## Table of density, formation energy and mean nearest-neighbour distance for crystals of space group I4/mmm

The table lists the density, formation energy and mean nearest-neighbour distance of 10 crystals of space group I4/mmm. All values were calculated with GAM in VASP 6.6.1.

```
crystal,density (g/cm³),formation energy (eV/atom),mean nearest-neighbour distance (Å)
La2NiO4,6.783,-2.249,2.155
Lu2NiO4,9.215,-2.007,2.032
NbPt2,16.193,-0.517,2.776
Sc2Ga4FeGe2,6.043,-0.328,2.595
Nb2VCN2,7.191,-0.227,2.077
Sc2Al4FeGe2,4.368,-0.189,2.574
Sc2Zn4FeGe2,5.739,-0.047,2.659
Pt2W,20.298,-0.040,2.741
Sc2FeGe2Sn4,6.541,0.036,2.692
InCo4Sn2Sb,8.479,0.649,2.541
```

The largest value of the density is 20.298 g/cm³, for Pt2W. The smallest is 4.368 g/cm³, for Sc2Al4FeGe2. In this table, the mean nearest-neighbour distance does not follow the density in any clear way. The mean density is 5.673 g/cm³ for the crystals that contain germanium. There are 4 of them. The mean for all other crystals is 11.360 g/cm³.